All values of density of states near the Fermi level, substitution energy, change in volume per atom and distance to the site's neighbours in this table come from PBEsol calculations performed with VASP 6.6.1 on 18 phosphorus-doped crystals.

```json
[
  {"crystal": "Ti2CN", "crystal structure": "P4/mmm", "defect": "P-doped, cell of 32 atoms", "DOS within 0.4 eV of the Fermi level (states/eV per atom)": 0.3, "substitution energy (eV)": 1.83, "change in volume (%)": 3.32, "mean distance to neighbours (Å)": 2.2776},
  {"crystal": "ZrHf3C3N", "crystal structure": "R3m", "defect": "P-doped, cell of 32 atoms", "DOS within 0.4 eV of the Fermi level (states/eV per atom)": 0.2, "substitution energy (eV)": 1.06, "change in volume (%)": 2.59, "mean distance to neighbours (Å)": 2.4344},
  {"crystal": "TaNbC2", "crystal structure": "Pmm2", "defect": "P-doped, cell of 32 atoms", "DOS within 0.4 eV of the Fermi level (states/eV per atom)": 0.7, "substitution energy (eV)": -0.45, "change in volume (%)": 2.60, "mean distance to neighbours (Å)": 2.4197},
  {"crystal": "TaNbCN", "crystal structure": "P3m1", "defect": "P-doped, cell of 32 atoms", "DOS within 0.4 eV of the Fermi level (states/eV per atom)": 0.4, "substitution energy (eV)": 2.59, "change in volume (%)": 3.05, "mean distance to neighbours (Å)": 2.3559},
  {"crystal": "CaFe2As2", "crystal structure": "I4/mmm", "defect": "P-doped, cell of 25 atoms", "DOS within 0.4 eV of the Fermi level (states/eV per atom)": 0.6, "substitution energy (eV)": -0.86, "change in volume (%)": -1.17, "mean distance to neighbours (Å)": 2.1711},
  {"crystal": "Ti3Sb", "crystal structure": "Pm-3n", "defect": "P-doped, cell of 32 atoms", "DOS within 0.4 eV of the Fermi level (states/eV per atom)": 1.4, "substitution energy (eV)": -0.83, "change in volume (%)": -1.95, "mean distance to neighbours (Å)": 2.7175},
  {"crystal": "WMoC", "crystal structure": "I-4m2", "defect": "P-doped, cell of 30 atoms", "DOS within 0.4 eV of the Fermi level (states/eV per atom)": 0.4, "substitution energy (eV)": 2.15, "change in volume (%)": 2.75, "mean distance to neighbours (Å)": 2.3074},
  {"crystal": "Si5GeC4", "crystal structure": "Cm", "defect": "P-doped, cell of 30 atoms", "DOS within 0.4 eV of the Fermi level (states/eV per atom)": 0.1, "substitution energy (eV)": 1.36, "change in volume (%)": -0.58, "mean distance to neighbours (Å)": 1.8327},
  {"crystal": "Zr3CN", "crystal structure": "R3c", "defect": "P-doped, cell of 30 atoms", "DOS within 0.4 eV of the Fermi level (states/eV per atom)": 0.6, "substitution energy (eV)": 1.85, "change in volume (%)": 3.10, "mean distance to neighbours (Å)": 2.4791},
  {"crystal": "Co9S8", "crystal structure": "Fm-3m", "defect": "P-doped, cell of 34 atoms", "DOS within 0.4 eV of the Fermi level (states/eV per atom)": 0.4, "substitution energy (eV)": 0.14, "change in volume (%)": -0.11, "mean distance to neighbours (Å)": 2.2117},
  {"crystal": "Ti2AlC", "crystal structure": "P6_3/mmc", "defect": "P-doped, cell of 32 atoms", "DOS within 0.4 eV of the Fermi level (states/eV per atom)": 0.4, "substitution energy (eV)": 0.99, "change in volume (%)": 2.66, "mean distance to neighbours (Å)": 2.2653},
  {"crystal": "ScS", "crystal structure": "rock salt", "defect": "P-doped, cell of 32 atoms", "DOS within 0.4 eV of the Fermi level (states/eV per atom)": 0.5, "substitution energy (eV)": 0.52, "change in volume (%)": 0.40, "mean distance to neighbours (Å)": 2.5506},
  {"crystal": "Hf3Al2WC2", "crystal structure": "P3m1", "defect": "P-doped, cell of 32 atoms", "DOS within 0.4 eV of the Fermi level (states/eV per atom)": 0.3, "substitution energy (eV)": 0.96, "change in volume (%)": 2.86, "mean distance to neighbours (Å)": 2.3844},
  {"crystal": "Ge", "crystal structure": "diamond", "defect": "P-doped, cell of 32 atoms", "DOS within 0.4 eV of the Fermi level (states/eV per atom)": 0.1, "substitution energy (eV)": 0.60, "change in volume (%)": 0.03, "mean distance to neighbours (Å)": 2.4223},
  {"crystal": "Hg2TeS", "crystal structure": "R3m", "defect": "P-doped, cell of 28 atoms", "DOS within 0.4 eV of the Fermi level (states/eV per atom)": 0.2, "substitution energy (eV)": 0.69, "change in volume (%)": -0.84, "mean distance to neighbours (Å)": 2.4683},
  {"crystal": "Zr3TiN4", "crystal structure": "P4/mmm", "defect": "P-doped, cell of 32 atoms", "DOS within 0.4 eV of the Fermi level (states/eV per atom)": 0.4, "substitution energy (eV)": 3.79, "change in volume (%)": 3.49, "mean distance to neighbours (Å)": 2.3949},
  {"crystal": "TiAl2Mo3C2", "crystal structure": "P3m1", "defect": "P-doped, cell of 32 atoms", "DOS within 0.4 eV of the Fermi level (states/eV per atom)": 0.5, "substitution energy (eV)": 1.49, "change in volume (%)": 2.78, "mean distance to neighbours (Å)": 2.2593},
  {"crystal": "CrB", "crystal structure": "Cmcm", "defect": "P-doped, cell of 24 atoms", "DOS within 0.4 eV of the Fermi level (states/eV per atom)": 0.7, "substitution energy (eV)": 1.43, "change in volume (%)": 3.37, "mean distance to neighbours (Å)": 1.9626}
]
```

In most cases, a higher substitution energy goes together with a larger change in volume per atom. An exception is P-doped Si5GeC4: its substitution energy (1.36 eV) is higher than that of P-doped TaNbC2 (-0.45 eV), yet its change in volume per atom, -0.58 %, is smaller than that of P-doped TaNbC2 (2.60 %). Another exception concerns P-doped WMoC and P-doped CrB: P-doped WMoC has the higher substitution energy of the two (2.15 eV versus 1.43 eV), yet its change in volume per atom (2.75 %) is smaller than that of P-doped CrB (3.37 %). A mean change in volume per atom of 3.11 % is found for the 5 entries that contain nitrogen, while the remaining entries give 0.98 %. All defects are treated as neutral. Their energies are given for atoms exchanged with the pure elements.